Calculations with optB88-vdW in CP2K provided the volume per atom and density of the 9 crystals of space group Pmmn collected in the following table. The mean atomic mass follows from the formula of each compound and is included for reference, not as a calculated result.

| crystal | volume per atom (Å³) | density (g/cm³) | mean atomic mass (u) |
|---|---|---|---|
| WMoSe4 | 21.6 | 7.64 | 99.28 |
| Hf2CN | 12.1 | 13.18 | 95.75 |
| HfNCl | 18.9 | 6.68 | 75.98 |
| ZrTiGe2 | 18.3 | 6.46 | 71.09 |
| VWS4 | 17.9 | 5.63 | 60.50 |
| ZrTiSi2 | 16.9 | 4.80 | 48.82 |
| RuB2 | 9.1 | 7.43 | 40.90 |
| ZrTiC2 | 11.6 | 5.86 | 40.78 |
| Nb2O5 | 14.4 | 4.39 | 37.97 |

Crystals with a larger volume per atom generally have a higher mean atomic mass as well, although the relation is not strict. A counterexample is provided by VWS4 and Hf2CN. With a volume per atom of 17.9 Å³, VWS4 exceeds the 12.1 Å³ of Hf2CN in this respect, yet its mean atomic mass is lower: 60.50 u, as opposed to 95.75 u for Hf2CN.

The volume per atom ranges from 9.1 Å³ for RuB2 to 21.6 Å³ for WMoSe4. Descending one group of the periodic table in a single element gives the series ZrTiC2 11.6 Å³, ZrTiSi2 16.9 Å³, ZrTiGe2 18.3 Å³, along which the volume per atom increases throughout.